**Computed values of maximum shift of a host atom, maximum gap near the Fermi level and defect formation energy: oxygen vacancies**

Listed below are 18 oxygen vacancies with their maximum shift of a host atom, maximum gap near the Fermi level and defect formation energy, as obtained from r2SCAN calculations in VASP 6.6.1.

```json
[
  {"crystal": "Mg2ZnO3", "crystal structure": "P-3m1", "defect": "O vacancy (next to 6 Mg), cell of 23 atoms", "max. shift of a host atom (Å)": 0.0, "max. gap near the Fermi level (eV)": 1.54, "defect formation energy (eV)": 7.5},
  {"crystal": "Hf4Ti2SiGeO16", "crystal structure": "P-4m2", "defect": "O vacancy (site 2 of 4), cell of 23 atoms", "max. shift of a host atom (Å)": 0.1, "max. gap near the Fermi level (eV)": 3.02, "defect formation energy (eV)": 6.5},
  {"crystal": "ZrSi3O8", "crystal structure": "Cmmm", "defect": "O vacancy (next to 3 Si), cell of 23 atoms", "max. shift of a host atom (Å)": 0.2, "max. gap near the Fermi level (eV)": 1.52, "defect formation energy (eV)": 6.5},
  {"crystal": "Zn4GeSnO8", "crystal structure": "F-43m", "defect": "O vacancy (1-fold site), cell of 27 atoms", "max. shift of a host atom (Å)": 0.2, "max. gap near the Fermi level (eV)": 1.33, "defect formation energy (eV)": 3.8},
  {"crystal": "ScAl2GaO6", "crystal structure": "R3", "defect": "O vacancy (site 1 of 2), cell of 39 atoms", "max. shift of a host atom (Å)": 0.2, "max. gap near the Fermi level (eV)": 2.45, "defect formation energy (eV)": 6.9},
  {"crystal": "TiO2", "crystal structure": "Pbcn", "defect": "O vacancy, cell of 23 atoms", "max. shift of a host atom (Å)": 0.2, "max. gap near the Fermi level (eV)": 2.54, "defect formation energy (eV)": 5.9},
  {"crystal": "LaScSi2O7", "crystal structure": "C2", "defect": "O vacancy (site 2 of 4), cell of 32 atoms", "max. shift of a host atom (Å)": 0.3, "max. gap near the Fermi level (eV)": 4.16, "defect formation energy (eV)": 6.4},
  {"crystal": "GeSn3O8", "crystal structure": "Pmmm", "defect": "O vacancy (site 3 of 4), cell of 23 atoms", "max. shift of a host atom (Å)": 0.3, "max. gap near the Fermi level (eV)": 1.17, "defect formation energy (eV)": 4.6},
  {"crystal": "K2CaC2O6", "crystal structure": "R-3m", "defect": "O vacancy, cell of 32 atoms", "max. shift of a host atom (Å)": 0.4, "max. gap near the Fermi level (eV)": 3.59, "defect formation energy (eV)": 5.0},
  {"crystal": "Na2Zn2O3", "crystal structure": "P2_1/c", "defect": "O vacancy (3-fold site), cell of 27 atoms", "max. shift of a host atom (Å)": 0.4, "max. gap near the Fermi level (eV)": 2.04, "defect formation energy (eV)": 4.0},
  {"crystal": "SiGe2SnO8", "crystal structure": "P2", "defect": "O vacancy (next to 1 Ge, 1 Si and 1 Sn), cell of 23 atoms", "max. shift of a host atom (Å)": 0.5, "max. gap near the Fermi level (eV)": 2.41, "defect formation energy (eV)": 4.5},
  {"crystal": "SiGeO4", "crystal structure": "P-42_1m", "defect": "O vacancy (next to 2 Ge and 1 Si), cell of 23 atoms", "max. shift of a host atom (Å)": 0.6, "max. gap near the Fermi level (eV)": 3.43, "defect formation energy (eV)": 5.2},
  {"crystal": "ScInSi2O7", "crystal structure": "C2", "defect": "O vacancy (site 1 of 4), cell of 32 atoms", "max. shift of a host atom (Å)": 0.6, "max. gap near the Fermi level (eV)": 3.49, "defect formation energy (eV)": 6.2},
  {"crystal": "HfSnO4", "crystal structure": "I4_1md", "defect": "O vacancy (next to 2 Hf and 1 Sn), cell of 23 atoms", "max. shift of a host atom (Å)": 0.7, "max. gap near the Fermi level (eV)": 2.28, "defect formation energy (eV)": 5.0},
  {"crystal": "Fe3PO7", "crystal structure": "R3m", "defect": "O vacancy (3-fold site), cell of 32 atoms", "max. shift of a host atom (Å)": 0.7, "max. gap near the Fermi level (eV)": 0.61, "defect formation energy (eV)": 3.6},
  {"crystal": "Si3SnO8", "crystal structure": "Immm", "defect": "O vacancy (site 2 of 3), cell of 35 atoms", "max. shift of a host atom (Å)": 0.8, "max. gap near the Fermi level (eV)": 3.59, "defect formation energy (eV)": 4.2},
  {"crystal": "RbHf2GaO6", "crystal structure": "P4/mmm", "defect": "O vacancy (4-fold site), cell of 29 atoms", "max. shift of a host atom (Å)": 0.9, "max. gap near the Fermi level (eV)": 3.06, "defect formation energy (eV)": 2.3},
  {"crystal": "ZrTi2GeO8", "crystal structure": "Pm", "defect": "O vacancy (site 4 of 8), cell of 23 atoms", "max. shift of a host atom (Å)": 1.2, "max. gap near the Fermi level (eV)": 2.40, "defect formation energy (eV)": 4.0}
]
```

A larger maximum shift of a host atom mostly goes with a lower defect formation energy in this set. Against the trend, the O vacancy in SiGeO4, although its maximum shift of a host atom (0.6 Å) is larger than that of the O vacancy in Zn4GeSnO8 (0.2 Å), has a defect formation energy of 5.2 eV, which is higher than the 3.8 eV of the O vacancy in Zn4GeSnO8. Maximum shift of a host atom: 0.6 Å (the O vacancy in ScInSi2O7) against 0.3 Å (the O vacancy in GeSn3O8). Defect formation energy: 6.2 eV (the O vacancy in ScInSi2O7) against 4.6 eV (the O vacancy in GeSn3O8). Here too the maximum shift of a host atom of the O vacancy in ScInSi2O7 is larger and its defect formation energy is higher, contrary to the tendency. The defects are neutral. Their energies refer to atoms exchanged with the pure elements.